This table contains 12 films that contain zirconium. Their work function and density of states near the Fermi level were not taken from experiment but calculated with LDA in CP2K 2026.2. The geometries are those obtained from an earlier relaxation with PBEsol.

| crystal | crystal structure | film | work function (eV) | DOS within 0.2 eV of the Fermi level (states/eV per atom) |
|---|---|---|---|---|
| Zr3CN2(10-10) | – | 8 Å, C at the surface | 5.002 | 0.3 |
| ZrVNi4(100) | C2/m | 7.8 Å | 4.939 | 1.0 |
| ZrP2(010) | Pnma | 7.0 Å | 4.803 | 0.3 |
| ZrNi4As2(001) | P4_2/mnm | 3.7 Å | 4.721 | 1.0 |
| ZrTiSi4(010) | Amm2 | 7.2 Å | 4.590 | 0.6 |
| Zr2Cu(110) | I4/mmm | 11.3 Å | 4.170 | 1.0 |
| Zr4CuAg(100) | C2/m | 5.7 Å | 4.145 | 1.9 |
| Zr2Fe(101) | I4/mcm | 8.3 Å | 3.975 | 1.3 |
| Zr2Ga(101) | I4/mcm | 10.5 Å | 3.892 | 1.0 |
| ZrTiS2(110) | P4mm | 4.9 Å | 3.729 | 0.7 |
| Zr3C2N(10-10) | P6_322 | 14.6 Å | 3.505 | 0.4 |
| Zr2InC(11-20) | P6_3/mmc | 6.7 Å | 3.501 | 0.8 |

The largest work function in the table is found for Zr3CN2(10-10) (5.002 eV), the smallest for Zr2InC(11-20) (3.501 eV). The density of states near the Fermi level and the work function appear to be unrelated for the crystals listed here.